For 6 films with (0001) faces I computed the surface energy and mean nearest-neighbour distance with SevenNet-0 in SevenNet 0.13.0, and the results are collected in the table below.

| crystal | crystal structure | film | surface energy (J/m²) | mean nearest-neighbour distance (Å) |
|---|---|---|---|---|
| Sr3CrN3(0001) | P6_3/m | 10.5 Å | 0.331 | 2.1056 |
| Sc2O3(0001) | P-3m1 | 16.7 Å | 0.394 | 2.1188 |
| Ag(0001) | P6_3/mmc | 11.9 Å | 0.724 | 2.9362 |
| Gd2O3(0001) | P-3m1 | 5.8 Å | 0.774 | 2.3241 |
| Ni(0001) | hcp | 8.2 Å | 1.687 | 2.4695 |
| Co(0001) | hcp | 5.9 Å | 1.928 | 2.4903 |

Looking at the surface energy, the extremes are Co(0001) at 1.928 J/m² and Sr3CrN3(0001) at 0.331 J/m². There is a general tendency for the surface energy to be higher where the mean nearest-neighbour distance is larger, with some exceptions. This does not hold for Ag(0001) and Ni(0001): the mean nearest-neighbour distance of Ag(0001) is larger (2.9362 Å compared with 2.4695 Å), but its surface energy is lower, 0.724 J/m² against 1.687 J/m².